Crystals of space group C2/m: calculated shear modulus, density and Debye temperature

For 19 crystals of space group C2/m, the shear modulus, density and Debye temperature were calculated with MACE-MPA-0. The program used was MACE 0.3.16. The table below shows the results.

| crystal | shear modulus (GPa) | density (g/cm³) | elastic Debye temperature (K) |
|---|---|---|---|
| CsRbCa2Y2Te6 | 7.95 | 4.22 | 132 |
| In2Ni3Bi2 | 26.60 | 9.85 | 202 |
| NaSn2BiO6 | 27.57 | 5.55 | 287 |
| LaNbPb2O6 | 38.06 | 7.74 | 294 |
| ZrTi2MoGe4 | 44.99 | 6.74 | 331 |
| LaMg2TaO6 | 46.17 | 5.56 | 401 |
| Sr2RuSnO6 | 46.67 | 6.14 | 390 |
| Ta2Nb3As5 | 48.85 | 9.07 | 293 |
| MgTa2O6 | 50.06 | 6.96 | 381 |
| Fe4Ni3 | 50.49 | 8.18 | 369 |
| Co2NiIrSi8 | 52.25 | 6.00 | 414 |
| La5YTa2O14 | 66.00 | 6.90 | 416 |
| Ta3NbO8 | 74.20 | 8.76 | 425 |
| Nb2Co7 | 83.32 | 9.00 | 441 |
| Ta2NbAlCo8 | 85.69 | 10.63 | 410 |
| Y4Hf2TiSnO14 | 98.67 | 6.45 | 553 |
| Mg4ZnO5 | 99.84 | 4.14 | 759 |
| HfTa2Mo2C5 | 188.61 | 11.77 | 593 |
| Ta4VC5 | 202.15 | 12.82 | 594 |

As a rule of thumb for this table, the higher the shear modulus, the higher the Debye temperature. Not every pair of crystals follows it. Fe4Ni3 and LaMg2TaO6 do not follow this tendency. Fe4Ni3 has the higher shear modulus (50.49 GPa against 46.17 GPa), but its Debye temperature is lower (369 K against 401 K).